**Computed mean nearest-neighbour distance, surface energy and density of states near the Fermi level for films with (001) faces**

The mean nearest-neighbour distance, surface energy and density of states near the Fermi level of 12 films with (001) faces were computed with PBEsol in CP2K. The table collects the results.

```
crystal,crystal structure,film,mean nearest-neighbour distance (Å),surface energy (J/m²),DOS within 0.2 eV of the Fermi level (states/eV per atom)
NiB(001),Cmcm,7.4 Å,1.9284,2.9,0.339
Ta2NbC3(001),Immm,4.8 Å,2.1665,4.0,0.693
HfN(001),rock salt,9.0 Å,2.1733,1.9,0.413
CoWP(001),Pnma,10.0 Å,2.2431,2.9,0.644
TiIrSi2(001),P2_1/m,6.0 Å,2.3898,2.2,0.835
RhSi(001),P2_1/c,5.1 Å,2.4025,1.8,0.416
PdGe(001),Pnma,9.5 Å,2.5048,1.4,0.454
AlAs(001),rock salt,10.5 Å,2.5753,0.5,0.383
TaSi2(001),Fddd,8.7 Å,2.5775,2.5,0.760
TiGe2(001),Fddd,6.5 Å,2.6587,1.7,1.076
SnSb(001),rock salt,9.1 Å,3.0336,0.4,0.616
In(001),I4/mmm,14.0 Å,3.2183,0.5,0.498
```

- Where the surface energy is higher, the mean nearest-neighbour distance is usually smaller.
- For TaSi2(001) and RhSi(001) the order is not as expected. TaSi2(001) has a higher surface energy (2.5 J/m² against 1.8 J/m²) and a larger mean nearest-neighbour distance (2.5775 Å against 2.4025 Å).
- The largest mean nearest-neighbour distance in the table is that of In(001), 3.2183 Å. The smallest is that of NiB(001), 1.9284 Å.